# Change in volume per atom and distance to the site's neighbours of rubidium-doped crystals

Here we compare 7 rubidium-doped crystals by their change in volume per atom and distance to the site's neighbours. Every value comes from a PBE calculation in GPAW 26.7.0.

```
crystal     crystal structure                      defect  change in volume (%)  mean distance to neighbours (Å)
K                         bcc  Rb-doped, cell of 32 atoms                  0.76                            4.608
CsPb2Br5               I4/mcm  Rb-doped, cell of 32 atoms                 -1.23                            3.808
Ba3SrS4                 Pm-3m  Rb-doped, cell of 32 atoms                  1.40                            3.405
BaCaSi4                  P2/m  Rb-doped, cell of 24 atoms                  0.89                            3.281
CsKGaAgF6               F-43m  Rb-doped, cell of 40 atoms                 -0.79                            3.089
CsHF2                  I4/mcm  Rb-doped, cell of 32 atoms                 -1.89                            3.040
Ca2ZnGe3H2                 Pm  Rb-doped, cell of 32 atoms                  3.90                            2.661
```

No crystal here has a change in volume per atom above that of Rb-doped Ca2ZnGe3H2, 3.90 %, and none falls below that of Rb-doped CsHF2, -1.89 %. In these crystals, the distance to the site's neighbours does not follow the change in volume per atom in any clear way. The mean change in volume per atom reaches -1.30 % in the 3 crystals that contain caesium and 1.74 % in the remaining crystals.